Below are 16 crystals that contain oxygen. For each, the table gives elastic constant C11, maximum zone-centre phonon frequency without LO shift, formation energy and elastic constant C33 as calculated with SevenNet-0 in SevenNet 0.13.0.

```
crystal,structure,C11 (GPa),"max. phonon at Γ, no LO shift (cm⁻¹)",formation energy (eV/atom),C33 (GPa)
NaH6SO6F,R3,67.91,3462.5,-1.1600,69
ZrHfSn2O6,R3m,185.09,727.1,-2.5171,121
La3LuO6,R-3,190.84,540.8,-3.5466,139
CaHfO2F2,R3m,216.08,651.7,-3.5808,180
BaSnSO2,P4/mmm,178.60,431.5,-1.6352,199
Mg2GaIn3O8,R-3m,215.76,585.8,-1.9486,222
Y2ScAlO6,P-6m2,230.75,814.5,-3.4154,235
ScGaO3,R32,315.54,630.8,-2.6779,272
LaLuGa2O6,P4/mmm,284.11,754.1,-2.5098,305
KLaZr2O6,P4/mmm,283.01,742.6,-3.1679,316
Mg3ZnSi2O8,R-3m,310.08,803.7,-2.5799,324
LaYAl2O6,P4/mmm,324.86,784.4,-3.2831,329
ScZn2Al3O8,R-3m,292.60,690.6,-2.7001,335
Sr2HfTiO6,P4/m,264.93,765.1,-3.2860,337
ZrHfC2O8,I-4m2,333.59,912.3,-2.3145,531
ZrHfCO,P4/mmm,404.40,488.3,-1.6802,544
```

There is a tendency here. Crystals with a higher elastic constant C33 usually have a higher elastic constant C11. Sr2HfTiO6 goes against this: its elastic constant C33 is higher than that of ScGaO3 (337 GPa against 272 GPa), yet its elastic constant C11 is lower (264.93 GPa against 315.54 GPa). Elastic constant C11 ranges from 67.91 GPa for NaH6SO6F to 404.40 GPa for ZrHfCO. Not every crystal here is known to be makeable. Some are only hypothetical.